**The band gaps of crystals that contain zirconium**

The following data cover 10 crystals that contain zirconium. Their band gaps were calculated with vdW-DF-cx, using VASP 6.6.1. The structures used had previously been relaxed with PBEsol. The mean atomic mass requires no calculation, being determined by the formula.

| crystal | mean atomic mass (u) | band gap (eV) |
|---|---|---|
| ZrO2 (P4_2/nmc) | 41.07 | 4.037 |
| ZrHfO4 (P2_1/c) | 55.62 | 3.754 |
| ZrTiO4 (P2/c) | 33.85 | 2.784 |
| ZrTi3O8 (Amm2) | 30.23 | 2.776 |
| ZrHf2TiO8 (Amm2) | 52.01 | 2.739 |
| CaZr3Pb2O9 (P4mm) | 58.14 | 2.588 |
| Ca2Zr2Te3Se3 (Amm2) | 88.23 | 0.000 |
| Ba2Zr2Te3Se3 (Amm2) | 107.68 | 0.000 |
| ZrPb2 (P2_1/m) | 168.54 | 0.000 |
| ZrNbMo2 (P2/m) | 94.01 | 0.000 |

On the whole, a larger band gap goes with a lower mean atomic mass. Compare ZrO2 with ZrTi3O8: the band gap is 4.037 eV for ZrO2 and 2.776 eV for ZrTi3O8, so larger for ZrO2, whereas the mean atomic mass of ZrO2, 41.07 u, is higher than that of ZrTi3O8, 30.23 u. Taking the 6 crystals that contain oxygen separately gives a mean band gap of 3.113 eV, while the remaining crystals average 0.000 eV.